**Calculated product of resistivity and mean free path, lattice parameter c, phonon-limited resistivity at 300 K and lattice parameter b of crystals of space group Fmm2 that contain silicon**

The table below lists product of resistivity and mean free path, lattice parameter c, phonon-limited resistivity at 300 K and lattice parameter b for 14 crystals of space group Fmm2 that contain silicon. All values were calculated with r2SCAN in the unnamed code.

```
crystal	resistivity × mean free path (×10⁻¹⁶ Ω m²)	c (Å)	resistivity from phonons at 300 K (μΩ cm)	b (Å)
Zr3MoSi2	15.7	9.22	40.94	8.8676
Ta3MoSi2	13.0	8.65	51.39	8.6027
ZrTa3Si2	14.6	8.79	33.34	8.9219
ZrTa2NbSi2	13.9	8.79	34.19	8.9476
TiTa3Si2	14.2	8.68	34.69	8.7257
Ta3NbSi2	19.2	8.73	39.37	8.7390
ZrTa2MoSi2	20.1	8.75	46.71	8.8143
V3MoSi2	10.4	8.14	71.09	8.1676
Zr3WSi2	15.3	9.22	35.27	8.8614
V3WSi2	10.8	8.15	76.62	8.1784
HfTa3Si2	14.8	8.77	34.06	8.8879
Ti3MoSi2	13.5	8.64	41.51	8.4329
ZrHfTa2Si2	14.6	8.80	27.06	9.1194
Ta3WSi2	13.2	8.65	45.39	8.5967
```

At the two ends of the product of resistivity and mean free path range sit ZrTa2MoSi2, with 20.1 ×10⁻¹⁶ Ω m², and V3MoSi2, with 10.4 ×10⁻¹⁶ Ω m². As a general tendency, the lattice parameter c is larger in crystals whose product of resistivity and mean free path is larger.

Compare Ta3NbSi2 and ZrHfTa2Si2: the product of resistivity and mean free path is larger for Ta3NbSi2 (19.2 ×10⁻¹⁶ Ω m² against 14.6 ×10⁻¹⁶ Ω m²), while the lattice parameter c of Ta3NbSi2 is smaller (8.73 Å against 8.80 Å). Another counterexample comes from ZrTa2MoSi2 and Zr3WSi2. Although ZrTa2MoSi2 shows the larger product of resistivity and mean free path of the two, at 20.1 ×10⁻¹⁶ Ω m² against 15.3 ×10⁻¹⁶ Ω m², its lattice parameter c is smaller, with 8.75 Å for ZrTa2MoSi2 and 9.22 Å for Zr3WSi2. The series TiTa3Si2 14.2 ×10⁻¹⁶ Ω m², ZrTa3Si2 14.6 ×10⁻¹⁶ Ω m², HfTa3Si2 14.8 ×10⁻¹⁶ Ω m² shows a product of resistivity and mean free path that increases at every step down the group.